# Computed gap between filled and empty levels and maximum atomic spin moment of point defects in crystals that contain carbon

Each row is one of 7 point defects in crystals that contain carbon. The columns hold the gap between filled and empty levels and maximum atomic spin moment. We calculated them in VASP with SCAN. The geometry of each crystal was relaxed earlier, using PBEsol.

| crystal | crystal structure | defect | gap between filled and empty levels (eV) | max. spin moment of an atom (μB) |
|---|---|---|---|---|
| Pb2CBr2O3 | P4/mbm | Se-doped, cell of 32 atoms | 0.064 | 0.4 |
| Si4SnC5 | P3m1 | C interstitial, cell of 31 atoms | 0.732 | 0.4 |
| Al2CS | R3m | Al vacancy (3-fold site), cell of 27 atoms | 0.746 | 0.4 |
| TiSi6C7 | R3m | 4.76% B | 0.680 | 0.3 |
| Na2PdC2 | P-3m1 | Ga-doped, −2% biaxial strain in the (0001) plane, cell of 30 atoms | 0.039 | 0.3 |
| CdCO3 | R-3c | 25% B | 0.000 | 0.2 |
| Si7SnC8 | R3m | 12.5% N | 0.000 | 0.2 |

Compare the maximum atomic spin moment with the gap between filled and empty levels. On the whole, a larger maximum atomic spin moment comes with a larger gap between filled and empty levels. Se-doped Pb2CBr2O3 and TiSi6C7 with 4.76% B break the pattern. Se-doped Pb2CBr2O3 has the larger maximum atomic spin moment, at 0.4 μB against 0.3 μB. Its gap between filled and empty levels, 0.064 eV, is smaller than the 0.680 eV of TiSi6C7 with 4.76% B.